For this entry we calculated the Fermi velocity and density of states near the Fermi level of 8 crystals of two elements, using PBEsol as implemented in FLEUR MaX-R8.1. Before these calculations, all structures had been relaxed with PBE. The mean atomic mass is not a calculated result. It follows directly from the formula.

```
crystal  structure  mean Fermi velocity (×10⁵ m/s)  mean atomic mass (u)  DOS within 0.2 eV of the Fermi level (states/eV per atom)
MnBi     NiAs type                           5.279                 132.0                                                        0.5
TaGa2       P6/mmm                           4.462                 106.8                                                        0.5
MnAs     NiAs type                           3.375                  64.9                                                        0.7
PdS       wurtzite                           4.204                  69.2                                                        0.9
Ni2Pt    CdI2 type                           2.778                 104.2                                                        1.6
CaY      CsCl type                           2.323                  64.5                                                        1.7
Pt2Rh    CdI2 type                           3.530                 164.4                                                        1.9
HoS      rock salt                           0.324                  98.5                                                        8.1
```

Of all the entries, MnBi has the highest Fermi velocity, at 5.279 ×10⁵ m/s, and HoS has the lowest, at 0.324 ×10⁵ m/s. The Fermi velocity and the density of states near the Fermi level mostly move in opposite directions here, with a few crystals out of step. For Pt2Rh and Ni2Pt the rule breaks down. The Fermi velocity is 3.530 ×10⁵ m/s for Pt2Rh and 2.778 ×10⁵ m/s for Ni2Pt, while the density of states near the Fermi level is 1.9 states/eV per atom for Pt2Rh and 1.6 states/eV per atom for Ni2Pt, so the density of states near the Fermi level of Pt2Rh is higher.